The following table gives the mean nearest-neighbour distance and density of states near the Fermi level for 7 crystals of two elements. These values come from MS-B86bl calculations carried out in VASP 6.6.1. Mean atomic masses are obtained from the formula and are not results of the calculations.

| crystal | mean atomic mass (u) | mean nearest-neighbour distance (Å) | DOS within 0.2 eV of the Fermi level (states/eV per atom) |
|---|---|---|---|
| TiN (rock salt) | 30.94 | 2.125 | 0.4 |
| TiN (WC type) | 30.94 | 2.158 | 0.5 |
| PtSi2 (Pnnm) | 83.75 | 2.386 | 0.3 |
| PtGe2 (Pnnm) | 113.45 | 2.503 | 0.3 |
| GaS (rock salt) | 50.89 | 2.624 | 0.4 |
| PtSn2 (Pnnm) | 144.17 | 2.682 | 0.5 |
| TiW (Fd-3m) | 115.85 | 2.749 | 1.5 |

- Of the crystals in the table, TiW has the largest mean nearest-neighbour distance (2.749 Å) and TiN (rock salt) the smallest mean nearest-neighbour distance (2.125 Å).
- A higher mean atomic mass is, in most cases, accompanied by a larger mean nearest-neighbour distance.
- PtSi2 departs from this trend. Its mean atomic mass is higher than that of GaS (83.75 u against 50.89 u), yet its mean nearest-neighbour distance is smaller (2.386 Å against 2.624 Å).
- In the series PtSi2 2.386 Å, PtGe2 2.503 Å, PtSn2 2.682 Å, the mean nearest-neighbour distance rises at each step down the group.